# Density and lattice parameter a of crystals of space group P4/mmm that contain sulfur

For 6 crystals of space group P4/mmm that contain sulfur, we calculated the density and lattice parameter a with optB88-vdW, using SIESTA. The results are collected in the following table.

| crystal | density (g/cm³) | a (Å) |
|---|---|---|
| Zr2SN | 6.2 | 3.50 |
| Li5AgSO2 | 2.8 | 3.84 |
| Cu4As2S | 5.9 | 4.98 |
| Zn4As2S | 5.3 | 5.21 |
| Mg4As2S | 2.9 | 5.45 |
| Hg4As2S | 9.5 | 5.57 |

The largest lattice parameter a in the table belongs to Hg4As2S, with 5.57 Å, and the smallest to Zr2SN, with 3.50 Å. There is no clear connection between the lattice parameter a and the density of these crystals.